So what we're looking at is transverse speed of sound, Young's modulus and mean nearest-neighbour distance for 9 crystals that contain tin, all calculated with LDA in Quantum ESPRESSO.

```
crystal,transverse speed of sound (km/s),Young's modulus (GPa),mean nearest-neighbour distance (Å)
LaSnPb2 (P4/mmm),1.683,74.98,3.38
LaSn2Pb (P4/mmm),1.853,80.89,3.35
SrSn3Te4 (Pm-3m),2.003,64.52,3.16
Sr3SnTe4 (Pm-3m),2.033,57.30,3.24
Sn3TeSe2 (P-3m1),2.185,79.45,2.98
SnTe (rock salt),2.207,81.03,3.12
SnSe (rock salt),2.318,86.86,2.95
SnS (rock salt),2.567,91.04,2.85
SiSn (Pmma),2.727,88.29,2.49
```

- Among these crystals, SnS has the highest Young's modulus, 91.04 GPa, while Sr3SnTe4 has the lowest, 57.30 GPa.
- There's a tendency here. Where the transverse speed of sound is higher, the Young's modulus is usually higher as well.
- Not every crystal fits, though. Sr3SnTe4 has a transverse speed of sound of 2.033 km/s against 1.683 km/s for LaSnPb2, but its Young's modulus, at 57.30 GPa, is lower than the 74.98 GPa of LaSnPb2.
- In the series SnS 91.04 GPa, SnSe 86.86 GPa, SnTe 81.03 GPa, one element is swapped for the next one down its group, and the Young's modulus decreases at each step.